We calculated the electron–phonon coupling constant, Drude plasma energy and density of states near the Fermi level of 8 crystals of two elements. The method was r2SCAN, and the program was the unnamed code. The results are in the table.

```
crystal          electron–phonon coupling λ  Drude plasma energy (eV)  DOS within 0.2 eV of the Fermi level (states/eV per atom)
Al2Cu (P2_1/m)                        0.312                      7.67                                                       0.27
TiMo3 (Immm)                          0.319                      6.17                                                       0.62
Al3Pt2 (P-3m1)                        0.172                      5.54                                                       0.16
TaV (CsCl type)                       1.272                      8.16                                                       1.62
NiI (rock salt)                       0.445                      5.82                                                       0.78
TiW2 (I4/mmm)                         0.695                      6.11                                                       0.93
NiRh2 (Immm)                          0.410                      6.11                                                       1.63
Nb3Cu2 (I4/mmm)                       0.510                      4.97                                                       0.59
```

The largest electron–phonon coupling constant belonged to TaV. It came to 1.272. The smallest belonged to Al3Pt2, at 0.172. A larger electron–phonon coupling constant generally went with a higher density of states near the Fermi level. This was a tendency, not a strict rule. Compare TiW2 with NiRh2. The electron–phonon coupling constant of TiW2 was 0.695, that of NiRh2 was 0.410. The density of states near the Fermi level came to 0.93 states/eV per atom and 1.63 states/eV per atom. So the density of states near the Fermi level of TiW2 was lower, against the tendency.